Listed below are the volume per atom, density and Young's modulus of 17 crystals that contain sulfur, as obtained from calculations at the PET-OMat-S+D3(BJ) level with UPET. The mean atomic mass requires no calculation of the kind reported here, since it is fixed by the chemical formula. Calculations of this type leave open whether all of these crystals can be made. Several of them exist only on paper.

```
crystal      structure  volume per atom (Å³)  density (g/cm³)  Young's modulus (GPa)  mean atomic mass (u)
BiSbTeSeS           Cm                  28.6              6.6                  40.68                   114
Ga2Sb2Te3S3         Cm                  27.2              5.3                  33.21                    86
BiSbSe2S            Cm                  26.6              6.5                  46.39                   104
Bi4SeS3Cl4          Pm                  25.9              6.1                  24.64                    96
Se2S                C2                  24.4              4.3                  28.44                    63
HgS               Pnma                  24.4              7.9                  29.03                   116
SeS2                C2                  23.7              3.3                  29.91                    48
BiSb2AsS6           Cm                  23.6              5.1                  29.89                    72
Zn4TeSe2S           Pm                  23.1              5.2                  68.35                    72
MnCdS2              Cm                  23.1              4.2                  39.79                    58
ZrHf2Se2S4          Cm                  22.6              6.0                  65.75                    82
TiSnSe2S2         P3m1                  22.2              4.9                  43.50                    65
Zr2PtS6          P-31m                  20.9              5.0                  39.86                    63
Mo2TeSeS2          R3m                  19.4              6.6                  90.03                    77
ZrPt3S8          P-3m1                  19.2              6.7                  62.84                    78
WMo3S8            Pmm2                  17.5              5.7                  91.64                    61
HfSO             P2_13                  15.0              8.3                 153.88                    76
```

With a Young's modulus of 153.88 GPa, HfSO stands at the top of the set. Bi4SeS3Cl4 stands at the bottom, with 24.64 GPa. In the majority of cases, the crystals of larger volume per atom are those of lower Young's modulus. An exception is BiSbTeSeS. Its volume per atom (28.6 Å³) is larger than that of BiSb2AsS6 (23.6 Å³), yet its Young's modulus, 40.68 GPa, is higher than the 29.89 GPa of BiSb2AsS6. The comparison of BiSbSe2S with SeS2 gives a further exception. With 26.6 Å³, the volume per atom of BiSbSe2S is larger than the 23.7 Å³ of SeS2, whereas the Young's modulus of BiSbSe2S, at 46.39 GPa, is higher than that of SeS2, at 29.91 GPa.